This data set holds 10 crystals of four elements with their density, effective electron mass, volume per atom and minimum direct gap, all calculated with PBEsol using ABINIT.

```
crystal              density (g/cm³)  electron mass (mₑ)  volume per atom (Å³)  minimum direct gap (eV)
Al2InP2N (Imm2)                  3.7                0.16                 18.18                     0.85
Na2NbBiO6 (R3)                   5.9                0.53                 12.51                     1.53
Al2InAsP2 (Imm2)                 3.7                0.33                 22.71                     1.14
CdMoSiO6 (P312)                  5.5                1.14                 11.15                     2.14
ZnGa4CdO8 (F-43m)                6.3                0.22                 10.95                     2.06
CaSnB2O6 (R-3)                   4.2                0.71                 11.00                     4.21
BaSn2PbO6 (I4mm)                 8.0                0.21                 13.99                     0.92
BaSrHf2O6 (Fm-3m)                8.0                0.46                 14.01                     3.67
Al3InSb2As2 (P-4m2)              4.5                0.08                 27.22                     0.83
Hf4CoIr3Sb4 (P-43m)             12.8                1.82                 19.90                     1.20
```

Hf4CoIr3Sb4 came out with the largest effective electron mass (1.82 mₑ), while Al3InSb2As2 had the smallest (0.08 mₑ). In most pairs of crystals, the one with the larger minimum direct gap also had the larger effective electron mass. Not every pair followed it. BaSrHf2O6 had a larger minimum direct gap than Hf4CoIr3Sb4 (3.67 eV against 1.20 eV), but an effective electron mass of 0.46 mₑ, which was smaller than the 1.82 mₑ of Hf4CoIr3Sb4. Of the crystals in the table, 3 contain indium. Their mean effective electron mass was 0.19 mₑ, against 0.73 mₑ for the others.